For 8 selenium-doped crystals that contain sulfur, the gap between filled and empty levels and distance to the site's neighbours were calculated with PBEsol using VASP 6.6.1, and the results are collected below.

```
crystal     crystal structure                             defect  gap between filled and empty levels (eV)  mean distance to neighbours (Å)
SiS2                        –  Se-doped, sheet, cell of 36 atoms                                     1.493                           2.2912
MgS                    P6_3mc         Se-doped, cell of 48 atoms                                     3.179                           2.5382
Zn2CdHgS4                 R3m         Se-doped, cell of 32 atoms                                     0.507                           2.5491
Mg3ZnTe2S2               Cmm2         Se-doped, cell of 32 atoms                                     1.356                           2.5741
SnS2                    Fd-3m         Se-doped, cell of 24 atoms                                     0.907                           2.6879
As4Te3S3                    –  Se-doped, sheet, cell of 20 atoms                                     0.936                           2.8072
Sn2Pb3S5                 C2/m         Se-doped, cell of 30 atoms                                     0.345                           2.9886
PbS                 rock salt         Se-doped, cell of 32 atoms                                     0.179                           3.0034
```

Values of gap between filled and empty levels range from 0.179 eV for Se-doped PbS to 3.179 eV for Se-doped MgS. Crystals with a larger gap between filled and empty levels tend to have a smaller distance to the site's neighbours. Exceptions exist. One is Se-doped As4Te3S3, whose gap between filled and empty levels of 0.936 eV is larger than the 0.507 eV of Se-doped Zn2CdHgS4, while its distance to the site's neighbours of 2.8072 Å is larger than the 2.5491 Å of Se-doped Zn2CdHgS4.